I computed the electron–phonon coupling constant and phonon-limited resistivity at 300 K of 11 crystals that contain silver at the PBEsol level with the unnamed plane-wave code, and the table below summarizes the values.

```
crystal,electron–phonon coupling λ,resistivity from phonons at 300 K (μΩ cm)
Ag3Au (Cu3Au type),0.1,2.1
AgAu3 (Pmm2),0.2,3.3
AgPt (WC type),0.2,4.3
AlCu2Ag (P-3m1),0.3,5.8
Al3NiAg (P3m1),0.2,6.3
InAg6Sn (Fm-3m),0.3,6.8
InAgAu2 (I-4m2),0.4,8.0
Ag2AuSn (P-6m2),0.5,8.9
In3Ni2Ag (Cmmm),0.3,10.3
InAg (WC type),0.5,11.0
TiGa2Ag (I-4m2),0.6,32.2
```

Crystals with a larger electron–phonon coupling constant tend to have a higher phonon-limited resistivity at 300 K as well, although the trend is not without exceptions. This does not hold for InAgAu2 and In3Ni2Ag. Although the electron–phonon coupling constant of InAgAu2 is larger (0.4 compared with 0.3), its phonon-limited resistivity at 300 K of 8.0 μΩ cm is lower than the 10.3 μΩ cm of In3Ni2Ag.